Below are density and volume per atom of 11 crystals that contain molybdenum, calculated with r2SCAN+rVV10 using the unnamed plane-wave code. Mean atomic mass comes straight from the formula, not from the calculations.

| crystal | density (g/cm³) | volume per atom (Å³) | mean atomic mass (u) |
|---|---|---|---|
| WMoO6 (Pm) | 6.4 | 12.3 | 46.97 |
| MoN (NiAs type) | 9.2 | 9.9 | 54.98 |
| TiCo2Mo2Si3 (Cmcm) | 7.1 | 12.9 | 55.24 |
| Mo2C (CdI2 type) | 9.1 | 12.4 | 67.97 |
| TiTaMo2O8 (Pmm2) | 6.6 | 11.5 | 45.73 |
| Mo2Se3S (P3m1) | 6.4 | 20.0 | 76.81 |
| Ti3Rh2Mo (P4/mmm) | 8.3 | 14.9 | 74.23 |
| Ti3Cu7Mo3 (R3m) | 8.4 | 13.3 | 67.41 |
| TaMoS4 (P-6m2) | 6.0 | 18.8 | 67.52 |
| Ti3Cu2Mo (P4/mmm) | 6.9 | 14.7 | 61.11 |
| Nb2WMoSe6S2 (Pmm2) | 6.7 | 20.8 | 83.63 |

Where the volume per atom is larger, the mean atomic mass is mostly higher as well. Ti3Cu2Mo breaks the pattern relative to Mo2C, with a larger volume per atom (14.7 Å³ vs 12.4 Å³) but a lower mean atomic mass (61.11 u vs 67.97 u).

Split the table: the 3 crystals that contain sulfur average 19.9 Å³ in volume per atom, the others 12.7 Å³. The volume per atom ranges from 9.9 Å³ for MoN to 20.8 Å³ for Nb2WMoSe6S2. Similar volume per atom does not mean similar mean atomic mass: WMoO6 and Mo2C have 12.3 Å³ and 12.4 Å³, but 46.97 u and 67.97 u.